Below are 10 films with (11-20) faces that contain arsenic, each with its electron affinity and minimum direct gap as calculated with r2SCAN in VASP 6.6.1.

| crystal | crystal structure | film | electron affinity (eV) | minimum direct gap (eV) |
|---|---|---|---|---|
| Al2GaAsP2(11-20) | P3m1 | 3.9 Å | 3.648 | 2.539 |
| AlGa2SbAs2(11-20) | P3m1 | 10.3 Å | 4.182 | 1.235 |
| Ga3InSb2As2(11-20) | P3m1 | 4.3 Å | 3.767 | 1.722 |
| Al5As3P2(11-20) | R3m | 4.0 Å | 3.629 | 2.516 |
| Ga2SbAs(11-20) | P3m1 | 6.2 Å | 4.536 | 1.182 |
| Al4SbAs2P(11-20) | P3m1 | 10.2 Å | 3.811 | 1.541 |
| GaAs(11-20) | wurtzite | 6.1 Å | 4.434 | 1.633 |
| Al2GaIn2As5(11-20) | R3m | 6.2 Å | 4.675 | 0.860 |
| CsAsF6(11-20) | R-3 | 7.4 Å | 3.052 | 6.722 |
| AlGaAsN(11-20) | R3m | 3.6 Å | 3.340 | 2.740 |

CsAsF6(11-20) marks the lower end of the electron affinity values with 3.052 eV, and Al2GaIn2As5(11-20) the upper end with 4.675 eV. In general, the minimum direct gap falls as the electron affinity rises, although not in every case. The tendency does not hold between Al2GaAsP2(11-20) and Al5As3P2(11-20): the electron affinity is 3.648 eV for Al2GaAsP2(11-20) and 3.629 eV for Al5As3P2(11-20), but the minimum direct gap is 2.539 eV for Al2GaAsP2(11-20) and 2.516 eV for Al5As3P2(11-20), so Al2GaAsP2(11-20) has the larger minimum direct gap. Averaged over the 7 crystals that contain gallium, the electron affinity is 4.083 eV, compared with 3.497 eV for the rest.